# Electron affinity and band gap of films with (11-20) faces

This table holds electron affinity and band gap for 6 films with (11-20) faces. The calculations used r2SCAN as implemented in VASP. All crystal structures had been relaxed with PBEsol before these calculations.

| crystal | crystal structure | film | electron affinity (eV) | band gap (eV) |
|---|---|---|---|---|
| La2ScAlO6(11-20) | R-3 | 5.6 Å | 1.76 | 4.31 |
| Mg3Te2S(11-20) | P3m1 | 8.7 Å | 3.05 | 3.04 |
| MgSiN2(11-20) | P3m1 | 6.2 Å | 2.83 | 2.30 |
| SrZn2Sb2(11-20) | P-3m1 | 9.0 Å | 2.94 | 0.97 |
| Al4GaSb5(11-20) | R3m | 8.7 Å | 4.14 | 0.88 |
| GeSb2Se4(11-20) | R-3m | 7.7 Å | 4.14 | 0.80 |

The mean electron affinity is 3.74 eV for the 3 crystals that contain antimony and 2.55 eV for the rest. Crystals with a larger band gap mostly have a smaller electron affinity. Compare Mg3Te2S(11-20) and MgSiN2(11-20). Mg3Te2S(11-20) has a larger band gap (3.04 eV, against 2.30 eV for MgSiN2(11-20)), but a larger electron affinity (3.05 eV, against 2.83 eV).